### Results for crystals that contain scandium: band gaps

The table lists band gaps for 8 crystals that contain scandium, calculated with r2SCAN in the unnamed code. Structures were relaxed beforehand with PBEsol. Mean atomic masses come directly from the formulas, not from the calculations.

```
crystal         structure  band gap (eV)  mean atomic mass (u)
ScFeBC               P4mm          0.000                  30.9
ScGaO3                 Cm          3.534                  32.5
BaSc2NbO6             R32          0.000                  41.6
ScGe2Sb3Te4Se4         Cm          0.233                  98.7
Sc3InN4              R-3m          1.044                  38.2
ScCoBC               P4mm          0.000                  31.7
ScVPb2O6           P4/mmm          0.000                  60.6
Sc2GaN3             P-3m1          1.027                  33.6
```

Sorting by the band gap gives no clear trend in the mean atomic mass.

These calculations say nothing about whether all of the crystals can be made. Some are known only on paper.